Mean nearest-neighbour distance and density of states near the Fermi level of crystals that contain gallium

For 11 crystals that contain gallium we calculated the mean nearest-neighbour distance and density of states near the Fermi level with r2SCAN, using VASP, and collected the results in the table below.

```
crystal      structure  mean nearest-neighbour distance (Å)  DOS within 0.2 eV of the Fermi level (states/eV per atom)
ZrGa           WC type                                2.955                                                      1.184
Sc6GaTe2         P-62m                                2.881                                                      1.002
GaInS2          P4/mmm                                2.715                                                      0.343
LiGa2Ni        Heusler                                2.529                                                      0.228
GaNi3       Cu3Au type                                2.503                                                      0.595
MnCr3GaIn         P4mm                                2.468                                                      0.741
Zn3GaAs2P        P-6m2                                2.455                                                      0.488
GaAl3As4          Pmm2                                2.427                                                      0.176
Zn2GaCuSe4         R3m                                2.407                                                      0.221
GaNi5P          P4/mmm                                2.301                                                      0.168
Ga2In2AsN3        P3m1                                2.069                                                      0.069
```

The largest mean nearest-neighbour distance here is that of ZrGa, 2.955 Å, and the smallest is that of Ga2In2AsN3, 2.069 Å. As a rule, the mean nearest-neighbour distance is larger where the density of states near the Fermi level is higher. This is a tendency, not a strict law. MnCr3GaIn and GaInS2 are an example where the tendency fails: the density of states near the Fermi level of MnCr3GaIn is higher (0.741 states/eV per atom against 0.343 states/eV per atom), and still its mean nearest-neighbour distance, 2.468 Å, is smaller than the 2.715 Å found for GaInS2.